Point defects in crystals that contain oxygen: calculated gap between filled and empty levels, defect formation energy and maximum atomic spin moment

We report the gap between filled and empty levels, defect formation energy and maximum atomic spin moment of 8 point defects in crystals that contain oxygen. Every value results from a calculation with r2SCAN in VASP.

```
crystal    crystal structure                                              defect  gap between filled and empty levels (eV)  defect formation energy (eV)  max. spin moment of an atom (μB)
ScHfTaO6              P4_2nm                        Hf vacancy, cell of 35 atoms                                     0.688                          18.0                               0.9
LuScTa2O8                 P2          Ta vacancy (site 1 of 2), cell of 23 atoms                                     0.380                          16.8                               0.2
Al3InO6                   R3          Al vacancy (site 2 of 3), cell of 39 atoms                                     0.080                          13.0                               0.5
La2Sn2O7               Fd-3m          O vacancy (next to 4 La), cell of 43 atoms                                     0.037                           7.6                               0.0
MnMoO4                  P2/c                 Mn-on-Mo antisite, cell of 24 atoms                                     0.000                          -0.4                               3.9
MgZnO2                  C2/m          Zn vacancy (site 1 of 2), cell of 23 atoms                                     0.000                           4.9                               0.2
TiZnO3                   R-3                        Zn vacancy, cell of 39 atoms                                     0.000                           6.5                               0.1
Al2CO                  P-6m2  Al vacancy (next to 3 C and 2 O), cell of 31 atoms                                     0.000                           6.0                               0.2
```

A higher defect formation energy mostly goes with a larger gap between filled and empty levels in this set. The Hf vacancy in ScHfTaO6 has the highest defect formation energy in the table (18.0 eV), and the Mn-on-Mo antisite in MnMoO4 has the lowest defect formation energy (-0.4 eV). The defects carry no charge, and we compute their energies with the pure elements as the reservoir for exchanged atoms.